For each of 6 crystals that contain aluminium, the formation energy, Fermi velocity, volume per atom and density of states near the Fermi level were calculated with r2SCAN in VASP and entered in the table below.

```
crystal           formation energy (eV/atom)  mean Fermi velocity (×10⁵ m/s)  volume per atom (Å³)  DOS within 0.2 eV of the Fermi level (states/eV per atom)
AlSb (I-4m2)                          0.1130                          12.077                  23.3                                                       0.36
TaAlNiAg (F-43m)                      0.0171                           4.616                  15.0                                                       0.48
Al3Mo (P4/mmm)                       -0.0568                           6.425                  15.5                                                       0.44
TiAl2Co (R3m)                        -0.0672                           2.381                  14.6                                                       0.91
Hf2AlC (Imm2)                        -0.3270                           3.037                  15.5                                                       0.56
TiTaAl2 (I4/mmm)                     -0.3876                           4.721                  16.2                                                       0.54
```

Sorting the table by volume per atom shows the Fermi velocity increasing for the most part. Hf2AlC and TaAlNiAg do not fit the pattern. With 15.5 Å³, Hf2AlC has a larger volume per atom than TaAlNiAg with 15.0 Å³, yet the Fermi velocity of Hf2AlC (3.037 ×10⁵ m/s) is lower than that of TaAlNiAg (4.616 ×10⁵ m/s). No crystal in the table exceeds AlSb in volume per atom (23.3 Å³), and none falls below TiAl2Co (14.6 Å³).